## Computed Fermi velocity, formation energy and mean nearest-neighbour distance of crystals that contain nitrogen

For 12 crystals that contain nitrogen, the table gives the Fermi velocity, formation energy and mean nearest-neighbour distance calculated with LDA in SIESTA 5.4.2.

| crystal | structure | mean Fermi velocity (×10⁵ m/s) | formation energy (eV/atom) | mean nearest-neighbour distance (Å) |
|---|---|---|---|---|
| Ni2NCl | P-4m2 | 1.46 | -0.231 | 1.9397 |
| NbRuN2 | P3m1 | 5.12 | -0.746 | 1.9631 |
| TaVCN | P-6m2 | 4.86 | -0.980 | 2.0460 |
| NbVCN | R3m | 4.74 | -1.112 | 2.0902 |
| TiMoCN | R3m | 5.39 | -1.127 | 2.1010 |
| TaVCN | P3m1 | 3.00 | -1.009 | 2.1179 |
| ScTiN2 | R-3m | 6.12 | -2.566 | 2.1276 |
| HfTaN2 | P-6m2 | 5.18 | -2.074 | 2.1914 |
| ZrTaCN | P3m1 | 3.00 | -1.082 | 2.2406 |
| Zr2CN | P4/mmm | 8.08 | -1.748 | 2.2937 |
| Zr2CN | R-3m | 8.35 | -1.746 | 2.2957 |
| BaZrN2 | R-3m | 3.04 | -1.751 | 2.3877 |

The highest formation energy in the table belongs to Ni2NCl (-0.231 eV/atom), the lowest to ScTiN2 (-2.566 eV/atom). Crystals with a larger mean nearest-neighbour distance mostly have a lower formation energy. Compared with ScTiN2, Zr2CN (R-3m) has the larger mean nearest-neighbour distance (2.2957 Å against 2.1276 Å), yet its formation energy, at -1.746 eV/atom against -2.566 eV/atom, is higher. Another such case involves TaVCN (P3m1) and NbVCN. Although the mean nearest-neighbour distance of TaVCN (P3m1) (2.1179 Å) is larger than that of NbVCN (2.0902 Å), the formation energy of TaVCN (P3m1) is higher, at -1.009 eV/atom compared with -1.112 eV/atom. With almost equal mean nearest-neighbour distance (2.1179 Å for TaVCN (P3m1), 2.1276 Å for ScTiN2), the two still differ clearly in formation energy: -1.009 eV/atom and -2.566 eV/atom.